### Point defects in crystals that contain potassium, computed distance to the site's neighbours, change in volume per atom and density of states near the Fermi level

This table covers 6 point defects in crystals that contain potassium. The columns give distance to the site's neighbours, change in volume per atom and density of states near the Fermi level, calculated with PBE in VASP 6.6.1.

```
crystal   crystal structure                                             defect  mean distance to neighbours (Å)  change in volume (%)  DOS within 0.4 eV of the Fermi level (states/eV per atom)
KIn4                 I4/mmm                         Cs-doped, cell of 25 atoms                             3.97                 1.548                                                      0.378
KMnP                 P4/nmm  12.5% Rb, −1.5% biaxial strain in the (001) plane                             3.38                 1.206                                                      0.690
KIr4O8                 I4/m                                            12.5% F                             2.29                -0.007                                                      0.464
K                       bcc                         Ba-doped, cell of 32 atoms                             4.61                -0.291                                                      0.858
KAgMo2C2              P-6m2                         Pt-doped, cell of 24 atoms                             3.01                -1.202                                                      0.664
KAu4Sn2              I4/mcm                         Na-doped, cell of 28 atoms                             3.40                -1.448                                                      0.345
```

Ba-doped K has the highest density of states near the Fermi level in the table, 0.858 states/eV per atom. The lowest density of states near the Fermi level belongs to Na-doped KAu4Sn2, with 0.345 states/eV per atom. Sorting by distance to the site's neighbours gives no clear order in the density of states near the Fermi level. Compare KMnP with 12.5% Rb and Na-doped KAu4Sn2. The distance to the site's neighbours is 3.38 Å and 3.40 Å, nearly equal. The density of states near the Fermi level is 0.690 states/eV per atom and 0.345 states/eV per atom, clearly different.